**Calculated distance to the site's neighbours and change in volume per atom for point defects in crystals that contain nickel**

14 point defects in crystals that contain nickel. Columns: distance to the site's neighbours and change in volume per atom. Values calculated with PET-MAD-S 1.6, run in UPET 0.3.1.

| crystal | crystal structure | defect | mean distance to neighbours (Å) | change in volume (%) |
|---|---|---|---|---|
| Ni3Pb2S2 | R-3m | Cd-doped, cell of 28 atoms | 2.845 | -1.67 |
| NiPtAs4 | P2_1/c | P-doped, cell of 24 atoms | 2.387 | -0.81 |
| HfNi2Sb | P6_3/mmc | 12.5% Nb | 2.909 | -0.49 |
| Al5Ni2Cu3 | Cm | 16.7% Co | 2.555 | -0.09 |
| Al5Ni | C2/m | 3.33% Ge, +4.5% biaxial strain in the (001) plane | 2.852 | 0.14 |
| Ni3P | I-4 | S-doped, cell of 32 atoms | 2.284 | 0.18 |
| AlNi2As | Pmn2_1 | 25% Zn, −0.8% biaxial strain in the (001) plane | 2.559 | 0.22 |
| Zr3Ni3Sb4 | I-43d | Cu-doped, cell of 40 atoms | 2.698 | 0.38 |
| HfNi2Si2 | I4/mmm | Zn-doped, cell of 25 atoms | 2.332 | 0.65 |
| NiSi | P2_13 | Ge-doped, cell of 32 atoms | 2.466 | 0.96 |
| CaAl2Ni3 | P6/mmm | Sr-doped, cell of 36 atoms | 3.211 | 1.01 |
| LaAlNi4 | P-6m2 | Sn-doped, cell of 36 atoms | 2.544 | 1.61 |
| NiPdSi2 | P2_1/m | Sb-doped, cell of 32 atoms | 2.567 | 2.54 |
| YNi2Si2 | I4/mmm | In-doped, cell of 25 atoms | 2.538 | 3.13 |

No clear relation between change in volume per atom and distance to the site's neighbours in this table.